**The surface energy and mean nearest-neighbour distance of films with (001) faces, as calculated**

The following table holds calculated values of the surface energy and mean nearest-neighbour distance for 13 films with (001) faces. The calculations were done with EAM in LAMMPS.

| crystal | crystal structure | film | surface energy (J/m²) | mean nearest-neighbour distance (Å) |
|---|---|---|---|---|
| MgPb(001) | C2/m | 21.4 Å | 0.5 | 3.222 |
| Mg2Ag5(001) | C2/m | 6.6 Å | 0.9 | 2.784 |
| AlAg(001) | I4_1/amd | 6.3 Å | 1.0 | 2.810 |
| Au2Pd(001) | I4/mmm | 5.9 Å | 1.1 | 2.755 |
| AuPd(001) | P2/m | 11.5 Å | 1.2 | 2.762 |
| Al2CuAg2(001) | Immm | 13.6 Å | 1.2 | 2.720 |
| Zr2Cu(001) | I4/mmm | 22.1 Å | 1.3 | 2.806 |
| Cu5Au(001) | P2/m | 6.4 Å | 1.3 | 2.568 |
| NiAu(001) | C2/m | 12.9 Å | 1.3 | 2.584 |
| Pt(001) | fcc | 15.7 Å | 1.7 | 2.725 |
| Pd(001) | Fd-3m | 4.8 Å | 1.7 | 2.552 |
| W2Mo(001) | Fmmm | 20.0 Å | 2.7 | 2.728 |
| Ru(001) | fcc | 9.5 Å | 2.9 | 2.705 |

Where the mean nearest-neighbour distance is larger, the surface energy is mostly lower. Against this tendency, W2Mo(001) has a larger mean nearest-neighbour distance than Cu5Au(001) (2.728 Å against 2.568 Å) and still a higher surface energy (2.7 J/m² against 1.3 J/m²). Likewise, Zr2Cu(001) does not follow the tendency when set beside Au2Pd(001). At 2.806 Å, its mean nearest-neighbour distance is larger than the 2.755 Å of Au2Pd(001), while its surface energy (1.3 J/m²) is higher than that of Au2Pd(001) (1.1 J/m²). Of all crystals listed, Ru(001) has the highest surface energy, at 2.9 J/m², and MgPb(001) the lowest, at 0.5 J/m². Al2CuAg2(001) and Ru(001) have nearly the same mean nearest-neighbour distance (2.720 Å and 2.705 Å), but clearly different surface energies: 1.2 J/m² and 2.9 J/m².